**Density of states near the Fermi level and Fermi velocity across crystals of three elements**

Listed are 9 crystals of three elements with their density of states near the Fermi level and Fermi velocity, as calculated with PBEsol in Quantum ESPRESSO 7.5.

<table>
<tr><th>crystal</th><th>DOS within 0.2 eV of the Fermi level (states/eV per atom)</th><th>mean Fermi velocity (×10⁵ m/s)</th></tr>
<tr><td>TaNbN2 (P3m1)</td><td>0.25</td><td>3.345</td></tr>
<tr><td>LiAuSe (P4/mmm)</td><td>0.31</td><td>6.502</td></tr>
<tr><td>NiRuGe2 (P4/mmm)</td><td>0.50</td><td>4.296</td></tr>
<tr><td>YCdPb (half-Heusler)</td><td>0.64</td><td>5.253</td></tr>
<tr><td>AlRhRu (P3m1)</td><td>0.68</td><td>3.850</td></tr>
<tr><td>Mn2IrGe (F-43m)</td><td>0.72</td><td>2.076</td></tr>
<tr><td>VRh2Sn (I4/mmm)</td><td>0.82</td><td>2.232</td></tr>
<tr><td>AlNiRu2 (Heusler)</td><td>1.12</td><td>2.767</td></tr>
<tr><td>NiRh2Ru (P3m1)</td><td>1.45</td><td>3.089</td></tr>
</table>

A higher density of states near the Fermi level generally goes with a lower Fermi velocity in this set. Against this tendency, YCdPb has a higher density of states near the Fermi level than TaNbN2 (0.64 states/eV per atom against 0.25 states/eV per atom) and still a higher Fermi velocity (5.253 ×10⁵ m/s against 3.345 ×10⁵ m/s). The density of states near the Fermi level is higher for NiRh2Ru (1.45 states/eV per atom) than for Mn2IrGe (0.72 states/eV per atom), but the Fermi velocity is higher for NiRh2Ru (3.089 ×10⁵ m/s) than for Mn2IrGe (2.076 ×10⁵ m/s), so this pair is another exception. The Fermi velocity ranges from 2.076 ×10⁵ m/s for Mn2IrGe to 6.502 ×10⁵ m/s for LiAuSe.